The table gives calculated density and volume per atom for 13 crystals that contain oxygen. The calculations were done in UPET 0.3.1 at the PET-OMat-S level. The mean atomic mass in the table is not a calculated result, since it follows directly from the formula.

```
crystal     structure  density (g/cm³)  volume per atom (Å³)  mean atomic mass (u)
FeBiAsO        P4/nmm              8.8                 16.73                    89
HfGeO4          P-4m2              8.0                 10.88                    53
VAg2PbO4        P-6m2              6.7                 16.57                    67
Sr2ZrHfO6        Amm2              6.2                 14.39                    54
HfSi3O8          P2/m              5.9                  9.14                    33
Ga2Cu4O7     P6_3/mmc              5.7                 11.30                    39
NaSbO3           Pnma              5.4                 11.80                    39
HfTiSi2O8       I-4m2              5.4                 10.50                    34
Sr3Zr2NbO9      P-3m1              5.3                 14.26                    45
GdAl2GaO6          Cm              5.2                 11.98                    38
KNbO3             R3m              4.4                 13.70                    36
ScAl2GaO6       P-3m1              4.3                 10.26                    26
Ni3P2O8        P2_1/c              4.2                 11.02                    28
```

Of all the crystals in the table, FeBiAsO has the largest volume per atom (16.73 Å³) and HfSi3O8 the smallest (9.14 Å³). When we compare the mean atomic mass with the volume per atom, we see that a higher mean atomic mass usually comes with a larger volume per atom. HfGeO4 and KNbO3 depart from this pattern. The mean atomic mass is higher for HfGeO4 (53 u) than for KNbO3 (36 u), yet the volume per atom of HfGeO4, at 10.88 Å³, is smaller than the 13.70 Å³ found for KNbO3.

These results do not tell us if all the crystals can be made in practice. Some of them have only been described on paper.